# Crystals that contain oxygen and their calculated volume per atom and band gap

The following table reports calculated volume per atom and band gap for 8 crystals that contain oxygen. The calculations were made with r2SCAN+rVV10, and the unnamed code was used throughout.

| crystal | volume per atom (Å³) | band gap (eV) |
|---|---|---|
| AlGa2InO6 (R3) | 10.0 | 3.466 |
| MgZn2Cd3O6 (P31m) | 13.8 | 0.715 |
| SiO2 (P6_222) | 13.6 | 6.199 |
| WO3 (P4/nmm) | 13.8 | 0.944 |
| LaNbAlPbO6 (F-43m) | 12.0 | 0.000 |
| SrO (P4/nmm) | 16.1 | 4.186 |
| Li2Pd3SO8 (R-3m) | 10.8 | 0.000 |
| In2CdSnO4 (P-3m1) | 16.8 | 0.000 |

The band gap and the volume per atom do not appear to be related in any systematic way here.